# Listing of densities of states near the Fermi level for crystals that contain zirconium

Runs with LDA in Quantum ESPRESSO give the densities of states near the Fermi level of 10 crystals that contain zirconium shown below. The geometries are those relaxed beforehand with PBEsol. The atomic mass column needs no calculation. Each value derives from the formula.

| crystal | structure | DOS within 0.2 eV of the Fermi level (states/eV per atom) | mean atomic mass (u) |
|---|---|---|---|
| ZrSi2N3 | P-3m1 | 0.26 | 31.57 |
| ZrTiVN3 | Imm2 | 0.56 | 38.68 |
| ZrNbO4 | R-3m | 0.91 | 41.35 |
| ZrTiMoN3 | Imm2 | 0.44 | 46.18 |
| BaSrZrNbO6 | F-43m | 0.20 | 50.51 |
| ZrNbC2 | R-3m | 0.32 | 52.04 |
| Zr2PC | P4/mmm | 0.33 | 56.36 |
| Zr2HfN3 | Immm | 0.32 | 67.16 |
| ZrTa2C3 | P-3m1 | 0.29 | 81.53 |
| Zr3Fe4Sb2 | P-62m | 0.80 | 82.29 |

Of all entries, BaSrZrNbO6 shows the lowest density of states near the Fermi level, 0.20 states/eV per atom, and ZrNbO4 the highest density of states near the Fermi level, 0.91 states/eV per atom. Sorted by density of states near the Fermi level, the crystals show no clear pattern in mean atomic mass.